The table lists the volume per atom, lattice parameter c and density of 8 crystals of space group Cc that contain phosphorus. The values were calculated with PET-MAD-S 1.6 in UPET. The column for mean atomic mass is taken from the formula of each crystal. It is not a calculated result.

| crystal | volume per atom (Å³) | c (Å) | density (g/cm³) | mean atomic mass (u) |
|---|---|---|---|---|
| SrLa2P2Cl2 | 26.785 | 7.5535 | 4.413 | 71.2 |
| Si5GeP8 | 20.902 | 7.0730 | 2.615 | 32.9 |
| Ga3AsP2 | 21.042 | 6.7622 | 4.551 | 57.7 |
| Al2GaP3 | 20.432 | 6.6990 | 2.934 | 36.1 |
| Ga3P2N | 16.792 | 6.2326 | 4.699 | 47.5 |
| Ga2BP3 | 16.889 | 6.2128 | 3.985 | 40.5 |
| RbAlPBr | 32.212 | 5.8615 | 2.878 | 55.8 |
| LiPSe2 | 21.913 | 5.4937 | 3.711 | 49.0 |

SrLa2P2Cl2 has the largest lattice parameter c in the table (7.5535 Å). The smallest belongs to LiPSe2 (5.4937 Å). No clear link between the lattice parameter c and the density appears in these data.